In the unnamed code, with r2SCAN+rVV10, the maximum shift of a host atom, outward shift of the neighbours and maximum gap near the Fermi level were calculated for 11 oxygen vacancies in crystals that contain oxygen, and the table reports the results.

\begin{tabular}{lrrrrr}
\hline
crystal & crystal structure & defect & max. shift of a host atom (Å) & mean outward shift of neighbours (Å) & max. gap near the Fermi level (eV) \\
\hline
Mg6NiO8 & Fm-3m & O vacancy (5-fold site), cell of 59 atoms & 0.23 & 0.07 & 0.6 \\
CrO3 & Ama2 & O vacancy (site 3 of 3), cell of 31 atoms & 1.91 & -0.48 & 0.9 \\
GaInCu2O4 & Pmma & O vacancy (next to 1 Cu, 2 Ga and 1 In), cell of 31 atoms & 0.80 & -0.08 & 1.2 \\
Na2O & antifluorite & O vacancy, cell of 47 atoms & 0.13 & 0.13 & 1.7 \\
LiGaMo2O8 & P-1 & O vacancy (site 4 of 8), cell of 23 atoms & 0.62 & -0.14 & 1.9 \\
YTaO4 & P2/c & O vacancy (4-fold site), cell of 23 atoms & 0.10 & -0.03 & 2.4 \\
Y2ScAlO6 & R3 & O vacancy (next to 1 Al, 1 Sc and 2 Y), cell of 39 atoms & 0.07 & 0.00 & 3.0 \\
ScZn3AlO6 & R3m & O vacancy (site 2 of 6), cell of 32 atoms & 0.26 & -0.22 & 3.0 \\
Ge2SnO6 & C2 & O vacancy (site 3 of 3), cell of 35 atoms & 0.31 & -0.24 & 3.1 \\
La3YO6 & P3m1 & O vacancy (site 5 of 6), cell of 39 atoms & 0.07 & 0.06 & 3.2 \\
CaSO4 & Cmcm & O vacancy (site 1 of 2), cell of 47 atoms & 0.17 & -0.16 & 6.1 \\
\hline
\end{tabular}

Crystals with a larger outward shift of the neighbours mostly have a smaller maximum shift of a host atom. An exception is the O vacancy in Mg6NiO8 against the O vacancy in YTaO4: the O vacancy in Mg6NiO8 has the larger outward shift of the neighbours of the two (0.07 Å against -0.03 Å), yet its maximum shift of a host atom of 0.23 Å is larger than that of the O vacancy in YTaO4 (0.10 Å).

A further case runs counter to this pattern. Of the two, the O vacancy in GaInCu2O4 has the larger outward shift of the neighbours (-0.08 Å, against -0.22 Å for the O vacancy in ScZn3AlO6), and still its maximum shift of a host atom is larger, with 0.80 Å compared with 0.26 Å. Of all entries, the O vacancy in Na2O shows the largest outward shift of the neighbours and the O vacancy in CrO3 the smallest, with 0.13 Å and -0.48 Å respectively.